Density, formation energy and volume per atom calculated for crystals of space group Cmcm

The following table gives density, formation energy and volume per atom for 10 crystals of space group Cmcm. The values were obtained with PBEsol, as implemented in GPAW. Mean atomic masses are obtained from the chemical formula, not from the calculations.

| crystal | mean atomic mass (u) | density (g/cm³) | formation energy (eV/atom) | volume per atom (Å³) |
|---|---|---|---|---|
| HfNi | 118.59 | 12.50 | -0.52 | 15.75 |
| NbCuO3 | 40.89 | 6.28 | -1.89 | 10.81 |
| CdAgPO4 | 45.04 | 6.05 | -1.51 | 12.37 |
| NiHS2 | 30.96 | 3.71 | -0.27 | 13.84 |
| PbH4 | 42.25 | 6.16 | 0.15 | 11.39 |
| NaBH4 | 6.31 | 1.09 | -0.31 | 9.58 |
| MnGa6 | 67.61 | 7.26 | -0.08 | 15.46 |
| MgGeO3 | 28.99 | 5.23 | -2.11 | 9.21 |
| NiB | 34.75 | 7.34 | -0.30 | 7.86 |
| YAlPb | 107.70 | 7.43 | -0.40 | 24.06 |

In this set, MgGeO3 has the lowest formation energy, -2.11 eV/atom, and PbH4 the highest, 0.15 eV/atom. A plot of the formation energy against the volume per atom would show no clear trend for this set. Crystals that contain oxygen, 3 in this table, reach a mean formation energy of -1.84 eV/atom. The remaining crystals have a mean of -0.25 eV/atom.